Effective hole mass, band gap and effective electron mass for a set of crystals that contain yttrium

For 7 crystals that contain yttrium we tabulate the effective hole mass, band gap and effective electron mass. These are computed results, obtained with r2SCAN using VASP. Before these calculations, the structures were relaxed using PBEsol, which is not the method used for the values here. The mean atomic mass is simply read off from the formula of each crystal, not obtained from the calculations.

```
crystal            hole mass (mₑ)  band gap (eV)  electron mass (mₑ)  mean atomic mass (u)
YSc3InN5 (R3m)                0.4           0.91               0.401                  40.9
YAuTe2 (P3m1)                 0.1           0.36               0.057                 135.3
CaY4CdSe8 (F-43m)             0.6           1.77               0.322                  81.4
Y4MgZnS8 (F-43m)              0.6           1.60               0.340                  50.1
YGaN2 (R-3m)                  0.7           2.00               0.426                  46.7
YAl4N5 (R-3m)                 0.5           0.74               0.520                  26.7
LaY3O6 (P3m1)                 1.2           4.56               0.971                  50.2
```

There is a tendency, rather than a strict rule, for a larger effective hole mass to accompany a larger band gap. Compare YAl4N5 with YSc3InN5. The effective hole mass is 0.5 mₑ for YAl4N5 and 0.4 mₑ for YSc3InN5, so YAl4N5 has the larger effective hole mass, but its band gap is smaller: 0.74 eV against 0.91 eV.

Whether all of these crystals can be made is not something these calculations reveal, and some exist only on paper.